Here are 6 films with (001) faces that contain selenium, and for each one we've got the mean nearest-neighbour distance, surface energy and work function, computed with PBE using Quantum ESPRESSO.

\begin{tabular}{lrrrrr}
\hline
crystal & crystal structure & film & mean nearest-neighbour distance (Å) & surface energy (J/m²) & work function (eV) \\
\hline
LaSe(001) & rock salt & 9.2 Å & 2.9673 & 0.45 & 2.3 \\
TeSe(001) & P4/mmm & 9.4 Å & 2.8212 & 0.10 & 4.4 \\
RhSe2(001) & Pa-3 & 9.1 Å & 2.4807 & 0.40 & 4.7 \\
PdSe2(001) & Pa-3 & 9.4 Å & 2.4735 & 0.21 & 4.9 \\
Cr3Se4(001) & C2/m & 11.4 Å & 2.4649 & 1.02 & 4.9 \\
Co3Se4(001) & C2/m & 16.1 Å & 2.3332 & 1.02 & 5.0 \\
\hline
\end{tabular}

The largest work function in the table belongs to Co3Se4(001), at 5.0 eV, and the smallest to LaSe(001), at 2.3 eV. Crystals with a larger work function mostly have a smaller mean nearest-neighbour distance.